Density of states near the Fermi level and net spin moment per atom of films with (100) faces from calculation

Using PBEsol in the unnamed code, we calculated the density of states near the Fermi level and net spin moment per atom of 9 films with (100) faces, which the table below summarizes.

| crystal | crystal structure | film | DOS within 0.2 eV of the Fermi level (states/eV per atom) | net moment per atom (μB) |
|---|---|---|---|---|
| CoRuSiGe(100) | – | 14 Å, Ge at the surface | 0.548 | 0.075 |
| ZrTiCoSi2(100) | I-4m2 | 7.5 Å | 0.748 | 0.148 |
| CsCuBrCl2(100) | Cmcm | 14.5 Å | 0.671 | 0.198 |
| Ti3Cr2N5(100) | C2/m | 4.2 Å | 0.436 | 0.287 |
| LaMnAs(100) | P4/nmm | 6.0 Å | 0.888 | 0.413 |
| AlCoRh2(100) | – | 8 Å, Al at the surface | 1.124 | 0.549 |
| CoNiRh2(100) | – | 8 Å, Ni at the surface | 1.530 | 0.945 |
| Mn2PtRuP2(100) | Pmn2_1 | 7.3 Å | 0.695 | 1.035 |
| Fe3CoNi3(100) | Imm2 | 4.9 Å | 1.226 | 1.715 |

The net spin moment per atom spans from 0.075 μB for CoRuSiGe(100) to 1.715 μB for Fe3CoNi3(100). Where the density of states near the Fermi level is higher, the net spin moment per atom is usually larger too. ZrTiCoSi2(100) departs from this trend. Its density of states near the Fermi level is higher than that of Ti3Cr2N5(100) (0.748 states/eV per atom against 0.436 states/eV per atom), yet its net spin moment per atom is smaller (0.148 μB against 0.287 μB).